## Formation energy, Young's modulus and longitudinal speed of sound for crystals of space group Pmm2

This table lists formation energy, Young's modulus and longitudinal speed of sound for 12 crystals of space group Pmm2. All values were calculated with PET-MAD-S 1.6 in UPET.

| crystal | formation energy (eV/atom) | Young's modulus (GPa) | longitudinal speed of sound (km/s) |
|---|---|---|---|
| Hg4SeS3 | -0.23 | 35 | 3.02 |
| CdHgSeS | -0.51 | 38 | 3.30 |
| MgCdSeS | -1.18 | 48 | 4.39 |
| Zn2Hg2SeS3 | -0.59 | 57 | 3.78 |
| Ba2Li2AsP | -1.11 | 58 | 4.05 |
| Sr2Li2AsP | -1.09 | 67 | 4.72 |
| Al2In2SbAs3 | -0.40 | 75 | 4.47 |
| Ca2Li2AsP | -1.06 | 76 | 5.71 |
| GaInSbP | -0.26 | 76 | 4.29 |
| Al5GaSb2As4 | -0.46 | 88 | 5.09 |
| GaCu6Sn | -0.04 | 125 | 4.47 |
| VWSiC | -0.11 | 285 | 6.35 |

A higher longitudinal speed of sound tends to go with a higher Young's modulus. Sr2Li2AsP and GaInSbP are one exception to this. The longitudinal speed of sound of Sr2Li2AsP is higher (4.72 km/s against 4.29 km/s). Its Young's modulus is lower (67 GPa against 76 GPa). The mean longitudinal speed of sound is 3.37 km/s for the 3 crystals that contain mercury. For the remaining crystals it is 4.84 km/s.

The data do not establish that all of these crystals can be made. A number of them have only been calculated.